The values of density and volume per atom shown here for 10 crystals that contain carbon come from PET-MAD-S 1.6 calculations carried out in UPET 0.3.1.

| crystal | structure | density (g/cm³) | volume per atom (Å³) |
|---|---|---|---|
| Ta3Nb2C5 | Immm | 11.71 | 11.182 |
| Nb4VC5 | R-3m | 7.37 | 10.879 |
| Si7C5 | P3m1 | 3.05 | 11.631 |
| Al3B5C | Amm2 | 3.26 | 8.331 |
| TiNbC2 | P4/mmm | 6.35 | 10.777 |
| Si7PbC8 | P3m1 | 4.60 | 11.287 |
| PbC | WC type | 10.70 | 17.010 |
| LaYCF | R3m | 5.94 | 18.081 |
| Si8Ge3C | Pm | 3.43 | 18.364 |
| Ta3Nb3C2N4 | Cm | 11.51 | 10.844 |

There is no clear trend linking the density to the volume per atom in this set. The density follows from two numbers: the mean atomic mass and the volume per atom. Mass in u over volume in Å³, times 1.6605, gives the density in g/cm³. The volume per atom is largest for Si8Ge3C and smallest for Al3B5C, at 18.364 Å³ and 8.331 Å³ respectively.